For 14 crystals that contain tellurium, the transverse speed of sound, bulk modulus, longitudinal speed of sound and maximum zone-centre phonon frequency without LO shift were calculated at the PET-OMat-S level in UPET. The results are tabulated below.

| crystal | transverse speed of sound (km/s) | bulk modulus (GPa) | longitudinal speed of sound (km/s) | max. phonon at Γ, no LO shift (cm⁻¹) |
|---|---|---|---|---|
| CsKTe3 (Cmc2_1) | 1.14 | 11.7 | 2.1 | 156.35 |
| Zn2HgPbTe4 (Cm) | 1.17 | 23.1 | 2.3 | 171.41 |
| Hg4Te2SeS (C2/m) | 1.26 | 45.9 | 2.7 | 136.96 |
| Li2GeTe3 (Imm2) | 1.31 | 22.2 | 2.8 | 323.51 |
| CdPb3Te3Se (Pmmm) | 1.58 | 41.0 | 2.9 | 120.16 |
| CaGa2Te4 (Cccm) | 1.59 | 23.3 | 2.8 | 226.66 |
| NbVTe5 (Amm2) | 1.61 | 38.0 | 3.3 | 231.37 |
| Ge2SnTe2Se (Cm) | 1.65 | 29.3 | 2.9 | 156.16 |
| SnPb3Te2S2 (P4/mmm) | 1.77 | 47.3 | 3.3 | 181.22 |
| Cr5NiTe6 (P-3m1) | 1.89 | 49.3 | 3.5 | 197.21 |
| MnTe (rock salt) | 1.89 | 47.9 | 3.5 | 134.21 |
| Zn2TeSe (R-3m) | 2.13 | 66.9 | 4.1 | 156.67 |
| Mg3TeSeS (Imm2) | 2.24 | 43.8 | 4.6 | 322.33 |
| NaCrTeS4 (P2/m) | 2.38 | 33.3 | 4.2 | 323.20 |

A higher transverse speed of sound mostly went together with a higher longitudinal speed of sound. CaGa2Te4 and CdPb3Te3Se went against this trend. CaGa2Te4 had the higher transverse speed of sound of the two (1.59 km/s against 1.58 km/s), yet its longitudinal speed of sound was lower: 2.8 km/s against 2.9 km/s. The highest longitudinal speed of sound in the table belonged to Mg3TeSeS, at 4.6 km/s, and the lowest to CsKTe3, at 2.1 km/s.